# Films with (111) faces: mean nearest-neighbour distance and work function

For 14 films with (111) faces, we compute the mean nearest-neighbour distance and work function with LDA, using GPAW, and collect the results in the table below.

| crystal | crystal structure | film | mean nearest-neighbour distance (Å) | work function (eV) |
|---|---|---|---|---|
| Mg9CdAg2(111) | – | 8 Å, Ag at the surface | 2.9813 | 3.989 |
| Al3Co(111) | Cu3Au type | 10.8 Å | 2.5330 | 4.446 |
| Al(111) | fcc | 14.0 Å | 2.8181 | 4.164 |
| Mg3Cd(111) | – | 8 Å, Cd at the surface | 3.0512 | 4.048 |
| Li3Sb(111) | Cu3Au type | 7.1 Å | 2.8249 | 4.045 |
| IrSi2(111) | – | 10 Å, Si at the surface | 2.4155 | 5.230 |
| Al2Au(111) | antifluorite | 10.4 Å | 2.5573 | 4.423 |
| Mg9CdBi2(111) | – | 8 Å, Bi at the surface | 3.0507 | 4.026 |
| MnPt3(111) | Cu3Au type | 8.9 Å | 2.6694 | 5.622 |
| CoSi2(111) | fluorite | 6.1 Å | 2.2637 | 5.279 |
| LiCd(111) | Fd-3m | 11.2 Å | 2.7373 | 3.222 |
| Te(111) | Pm-3m | 3.6 Å | 2.7921 | 4.249 |
| Mg9CdHg2(111) | – | 8 Å, Hg at the surface | 3.0212 | 4.035 |
| Ir3Si4Ge2(111) | – | 10 Å, Ge at the surface | 2.4231 | 4.843 |

Of all the crystals here, MnPt3(111) shows the largest work function, at 5.622 eV, while LiCd(111) shows the smallest work function, at 3.222 eV. The work function and the mean nearest-neighbour distance mostly move in opposite directions: a larger work function usually comes with a smaller mean nearest-neighbour distance. Compared with LiCd(111), Mg3Cd(111) goes against the trend. It has a larger work function, 4.048 eV instead of 3.222 eV, and still its mean nearest-neighbour distance of 3.0512 Å is larger than the 2.7373 Å of LiCd(111). If we split the table, the 3 crystals that contain silicon reach a mean work function of 5.117 eV, and the rest reach 4.206 eV.